### Crystals of space group I-42d: minimum optical phonon frequency and electronic permittivity

The table lists the calculated minimum optical phonon frequency and electronic permittivity of 11 crystals of space group I-42d, obtained with r2SCAN in the unnamed plane-wave code.

| crystal | min. optical phonon at Γ (cm⁻¹) | electronic relative permittivity |
|---|---|---|
| Al2GeSe | 93.8 | 9.2 |
| CuBSe2 | 78.0 | 8.8 |
| MgGeP2 | 114.8 | 8.4 |
| CaLa2S4 | 80.9 | 6.6 |
| GeSe2 | 57.6 | 6.5 |
| AgGaS2 | 34.4 | 6.2 |
| ZrSe2 | 48.7 | 5.7 |
| AlAgS2 | 37.0 | 5.3 |
| NaPN2 | 149.7 | 3.8 |
| NaAlS2 | 100.5 | 3.8 |
| LiAlO2 | 304.4 | 2.7 |

Here electronic permittivity gives no clear indication of minimum optical phonon frequency.